Mean nearest-neighbour distance, formation energy and density of states near the Fermi level of crystals that contain aluminium

The following table gives calculated mean nearest-neighbour distance, formation energy and density of states near the Fermi level for 13 crystals that contain aluminium. The calculations used LAK and were carried out in VASP. Unlike the other columns, the mean atomic mass needs no calculation, since the formula alone determines it.

| crystal | mean nearest-neighbour distance (Å) | formation energy (eV/atom) | DOS within 0.2 eV of the Fermi level (states/eV per atom) | mean atomic mass (u) |
|---|---|---|---|---|
| NbAlB4 (Pmmm) | 1.96 | −0.313 | 0.197 | 27 |
| AlCu3 (Fm-3m) | 2.54 | −0.164 | 0.265 | 54 |
| VAlB4 (Pmmm) | 1.92 | −0.363 | 0.293 | 20 |
| Al4Ni3Ag (Cmmm) | 2.56 | −0.406 | 0.316 | 49 |
| Ti4AlPbC2 (P-6m2) | 2.35 | −0.635 | 0.337 | 56 |
| Al2Pd (antifluorite) | 2.58 | −0.499 | 0.372 | 53 |
| CaAl2 (cubic Laves) | 2.98 | −0.341 | 0.406 | 31 |
| Al2Pb (CdI2 type) | 2.93 | 0.418 | 0.453 | 87 |
| YAl2 (cubic Laves) | 2.95 | −0.591 | 0.535 | 48 |
| AlWAsC (P3m1) | 2.14 | 0.335 | 0.555 | 74 |
| LaAl2 (cubic Laves) | 3.07 | −0.550 | 0.567 | 64 |
| YAlNi (P-62m) | 2.71 | −0.545 | 0.717 | 58 |
| Y6Al2N (Fm-3m) | 2.61 | −0.607 | 0.877 | 67 |

The highest density of states near the Fermi level in the table belongs to Y6Al2N, and the lowest density of states near the Fermi level belongs to NbAlB4. In most rows, a higher density of states near the Fermi level is paired with a higher mean atomic mass. Treat this as a tendency, not a rule. CaAl2 and AlCu3 go against this tendency. The density of states near the Fermi level of CaAl2 (0.406 states/eV per atom) is higher than that of AlCu3 (0.265 states/eV per atom), yet its mean atomic mass (31 u) is lower than the mean atomic mass of AlCu3 (54 u). Group the rows into the 3 crystals that contain yttrium and the rest. The first group has a mean density of states near the Fermi level of 0.710 states/eV per atom, the second a mean of 0.376 states/eV per atom.